# Computed change in volume per atom and distance to the site's neighbours for point defects in crystals that contain yttrium

For 8 point defects in crystals that contain yttrium, the change in volume per atom and distance to the site's neighbours were calculated with PBE using SIESTA, and the results are collected below.

```
crystal    crystal structure                      defect  change in volume (%)  mean distance to neighbours (Å)
LaY2                   P-6m2                      25% Ca                  2.93                             3.71
LaYAl4                 F-43m  Zr-doped, cell of 24 atoms                 −3.06                             3.27
Ca2Y2As2C              P-6m2                      25% Se                  0.09                             3.04
NaYF4                   R-3m                       25% O                  2.23                             2.62
Y2MgGe2               P4/mbm                      25% Si                 −0.99                             2.50
Y2O3                    R-3c  La-doped, cell of 30 atoms                  1.50                             2.45
La3YO6                    Cm                     8.33% N                  0.82                             2.40
YSc4N5                  Immm                    12.5% Ti                 −2.19                             2.19
```

The largest change in volume per atom in the table belongs to LaY2 with 25% Ca (2.93 %), the smallest change in volume per atom to Zr-doped LaYAl4 (−3.06 %). Compared across the table, change in volume per atom and distance to the site's neighbours follow no evident pattern.